Calculated with PET-MAD-S 1.6 in UPET, the outward shift of the neighbours, maximum shift of a host atom and defect formation energy of 10 aluminium vacancies are listed here.

| crystal | crystal structure | defect | mean outward shift of neighbours (Å) | max. shift of a host atom (Å) | defect formation energy (eV) |
|---|---|---|---|---|---|
| Al4CuRu | P4/mmm | Al vacancy, cell of 23 atoms | −0.06 | 0.25 | 1.684 |
| Al3Pt2 | P-3m1 | Al vacancy (6-fold site), cell of 44 atoms | 0.01 | 0.10 | 2.304 |
| AlGa2As3 | P3m1 | Al vacancy (site 1 of 2), cell of 35 atoms | −0.10 | 0.21 | 4.275 |
| TiAl | P4/mmm | Al vacancy, cell of 31 atoms | −0.01 | 0.03 | 3.028 |
| Al5GaSb3P3 | Cm | Al vacancy (site 4 of 5), cell of 23 atoms | −0.27 | 0.57 | 2.236 |
| Al3SbAs2 | P3m1 | Al vacancy (next to 3 As and 1 Sb), cell of 53 atoms | −0.15 | 0.34 | 3.589 |
| Ti2TaNbAl12 | Pmmm | Al vacancy (site 1 of 6), cell of 31 atoms | −0.03 | 0.07 | 2.196 |
| Al3CoAu | P3m1 | Al vacancy (11-fold site), cell of 29 atoms | −0.08 | 0.33 | 2.159 |
| TiTaAl6 | P4/mmm | Al vacancy (next to 8 Al and 4 Ta), cell of 31 atoms | −0.03 | 0.06 | 2.189 |
| BaAl4 | I4/mmm | Al vacancy (5-fold site), +1.5% biaxial strain in the (001) plane, cell of 24 atoms | −0.08 | 0.12 | 1.272 |

The maximum shift of a host atom is largest for the Al vacancy in Al5GaSb3P3 and smallest for the Al vacancy in TiAl. Where the maximum shift of a host atom is larger, the outward shift of the neighbours is mostly smaller. The Al vacancy in Al3Pt2 and the Al vacancy in TiTaAl6 go against this tendency. The maximum shift of a host atom of the Al vacancy in Al3Pt2 is 0.10 Å and that of the Al vacancy in TiTaAl6 is 0.06 Å, but the outward shift of the neighbours of the Al vacancy in Al3Pt2, 0.01 Å, is larger than that of the Al vacancy in TiTaAl6, −0.03 Å. For the 3 crystals that contain titanium, the maximum shift of a host atom averages 0.05 Å. The remaining crystals average 0.27 Å. Energies are given for neutral defects, with the pure elements as the source and sink of atoms.